The following table gives the calculated formation energy and mean nearest-neighbour distance for each of 7 crystals of space group P3m1. All values were obtained with SevenNet-l3i5 in SevenNet.

| crystal | formation energy (eV/atom) | mean nearest-neighbour distance (Å) |
|---|---|---|
| Si7C5 | 0.401 | 1.8807 |
| Si7Ge4PbC4 | 0.387 | 2.0824 |
| AlGa3Sb3N | 0.084 | 2.4131 |
| GaInBiAs | −0.033 | 2.7070 |
| AlGa3Sb3P | −0.161 | 2.5602 |
| AlGa3Sb3As | −0.169 | 2.6102 |
| MgZnTe2 | −0.669 | 2.7337 |

- The highest formation energy in the table belongs to Si7C5 (0.401 eV/atom), the lowest to MgZnTe2 (−0.669 eV/atom).
- The mean nearest-neighbour distance and the formation energy tend to move in opposite directions: where the mean nearest-neighbour distance is larger, the formation energy is mostly lower.
- One exception is GaInBiAs. Its mean nearest-neighbour distance of 2.7070 Å exceeds the 2.5602 Å of AlGa3Sb3P, while its formation energy, at −0.033 eV/atom, is higher than that of AlGa3Sb3P, at −0.161 eV/atom.